### Calculated values of densities of states near the Fermi level for crystals of the Cu3Au type

Calculations with PBEsol+SOC in GPAW gave the densities of states near the Fermi level of 8 crystals of the Cu3Au type, which are listed in the table. Structure relaxation had been done earlier with PBEsol. The mean atomic masses were derived from the formulas alone.

```json
[
  {"crystal": "AuPt3", "mean atomic mass (u)": 195.55, "DOS within 0.2 eV of the Fermi level (states/eV per atom)": 0.98},
  {"crystal": "InPt3", "mean atomic mass (u)": 175.01, "DOS within 0.2 eV of the Fermi level (states/eV per atom)": 0.70},
  {"crystal": "AlPt3", "mean atomic mass (u)": 153.06, "DOS within 0.2 eV of the Fermi level (states/eV per atom)": 0.64},
  {"crystal": "GaPt3", "mean atomic mass (u)": 163.74, "DOS within 0.2 eV of the Fermi level (states/eV per atom)": 0.60},
  {"crystal": "Ag3Au", "mean atomic mass (u)": 130.15, "DOS within 0.2 eV of the Fermi level (states/eV per atom)": 0.31},
  {"crystal": "Cu3Au", "mean atomic mass (u)": 96.90, "DOS within 0.2 eV of the Fermi level (states/eV per atom)": 0.29},
  {"crystal": "Pt3Sn", "mean atomic mass (u)": 175.99, "DOS within 0.2 eV of the Fermi level (states/eV per atom)": 0.29},
  {"crystal": "Cu3Sn", "mean atomic mass (u)": 77.34, "DOS within 0.2 eV of the Fermi level (states/eV per atom)": 0.28}
]
```

AuPt3 had the highest density of states near the Fermi level, at 0.98 states/eV per atom, and Cu3Sn the lowest, at 0.28 states/eV per atom. Where the mean atomic mass was higher, the density of states near the Fermi level was usually higher too. Pt3Sn (mean atomic mass 175.99 u, density of states near the Fermi level 0.29 states/eV per atom) and AlPt3 (mean atomic mass 153.06 u, density of states near the Fermi level 0.64 states/eV per atom) did not fit: the crystal with the higher mean atomic mass had the lower density of states near the Fermi level. Down one group of the periodic table, the density of states near the Fermi level changed without a steady trend: AlPt3 0.64 states/eV per atom, GaPt3 0.60 states/eV per atom, InPt3 0.70 states/eV per atom. The mean density of states near the Fermi level was 0.64 states/eV per atom for the 5 crystals that contain platinum and 0.29 states/eV per atom for all other entries.